# Films that contain palladium: work function and mean nearest-neighbour distance

The table below lists the work function and mean nearest-neighbour distance of 8 films that contain palladium, all calculated with r2SCAN+D3(BJ)-ATM in the unnamed code.

| crystal | crystal structure | film | work function (eV) | mean nearest-neighbour distance (Å) |
|---|---|---|---|---|
| PdPt(101) | P4/mmm | 9.0 Å | 5.47 | 2.7243 |
| PdPt2(110) | I4/mmm | 7.8 Å | 5.46 | 2.7238 |
| Pd3PtTe2Se2(10-10) | – | 7 Å, Se at the surface | 5.34 | 2.6715 |
| ZrPd7As2(100) | I4/mmm | 8.1 Å | 4.53 | 2.5424 |
| Pd3PtTe4(10-10) | – | 7 Å, Te at the surface | 4.80 | 2.7160 |
| CuPd3Sn4(10-10) | P-3m1 | 7.1 Å | 4.23 | 2.6175 |
| PdGe(001) | Pnma | 12.4 Å | 4.57 | 2.4883 |
| Pd4Mo(10-11) | R-3m | 9.5 Å | 4.68 | 2.6658 |

Crystals with a larger mean nearest-neighbour distance tend to have a larger work function as well, though this is not a strict rule. The tendency does not hold for CuPd3Sn4(10-10) and PdGe(001). The mean nearest-neighbour distance of CuPd3Sn4(10-10) is larger, 2.6175 Å compared with 2.4883 Å, but its work function, 4.23 eV, is smaller than that of PdGe(001), 4.57 eV. The mean nearest-neighbour distance spans the range from 2.4883 Å for PdGe(001) to 2.7243 Å for PdPt(101).